Table of volume per atom, formation energy and density for crystals that contain gallium

The table lists volume per atom, formation energy and density for 13 crystals that contain gallium, calculated with PET-OMAD-S in UPET 0.3.1.

\begin{tabular}{lrrr}
\hline
crystal & volume per atom (Å³) & formation energy (eV/atom) & density (g/cm³) \\
\hline
Al4GaInP6 (Cm) & 21.14 & -0.4731 & 3.13 \\
AlGa7P8 (P3m1) & 20.16 & -0.4170 & 3.93 \\
Al2GaAs2N (P3m1) & 18.24 & -0.3742 & 4.36 \\
Al2GaInSb4 (Pm) & 30.25 & -0.0977 & 4.98 \\
GaAg2BSeS3 (P1) & 18.93 & -0.3666 & 5.17 \\
GaIn2S3 (P-3m1) & 20.86 & -0.4526 & 5.25 \\
YScAlGaN4 (P2/m) & 11.26 & -1.1554 & 5.28 \\
GaInAs2 (P1) & 25.37 & -0.2429 & 5.47 \\
Sc4GaInN6 (Pm) & 11.12 & -1.3595 & 5.58 \\
Ga2AsN (Cm) & 16.14 & -0.2833 & 5.87 \\
Ga3In2AuSb6 (P3m1) & 30.47 & -0.0242 & 6.21 \\
GaInTe2 (R-3m) & 26.71 & -0.2592 & 6.83 \\
ScHfGa2Mo2 (Amm2) & 17.08 & -0.3323 & 8.99 \\
\hline
\end{tabular}

The highest formation energy belongs to Ga3In2AuSb6 (-0.0242 eV/atom), the lowest to Sc4GaInN6 (-1.3595 eV/atom). Where the volume per atom is larger, the formation energy is usually higher too. This does not hold for Al4GaInP6 and Ga2AsN. Although Al4GaInP6 has the larger volume per atom (21.14 Å³ against 16.14 Å³), its formation energy of -0.4731 eV/atom is lower than the -0.2833 eV/atom of Ga2AsN. GaIn2S3 is another exception: its volume per atom is larger than that of ScHfGa2Mo2 (20.86 Å³ against 17.08 Å³), yet its formation energy is lower (-0.4526 eV/atom against -0.3323 eV/atom).